The calculations cover 11 crystals with the wurtzite structure. They were run with TPSS in VASP 6.6.1. The table collects the resulting lattice parameter c, volume per atom and band gap.

| crystal | c (Å) | volume per atom (Å³) | band gap (eV) |
|---|---|---|---|
| ZnO | 5.26 | 12.2 | 0.77 |
| VN | 5.53 | 10.7 | 0.00 |
| HfN | 5.61 | 14.7 | 0.00 |
| TaN | 6.16 | 13.1 | 0.00 |
| ZnS | 6.28 | 20.0 | 2.32 |
| GaP | 6.37 | 20.6 | 1.43 |
| ZnSe | 6.61 | 23.3 | 1.46 |
| CdS | 6.82 | 26.2 | 1.32 |
| ZnTe | 7.13 | 29.1 | 1.39 |
| InAs | 7.13 | 29.2 | 0.00 |
| InSb | 7.65 | 36.0 | 0.00 |

The series ZnO 0.77 eV, ZnS 2.32 eV, ZnSe 1.46 eV, ZnTe 1.39 eV replaces one element by the next one down its group. The band gap shows no steady trend along it. The volume per atom does not follow the band gap in any clear way. Neither rises nor falls with the other. The mean band gap is 1.48 eV for the 4 crystals that contain zinc. It is 0.39 eV for the others.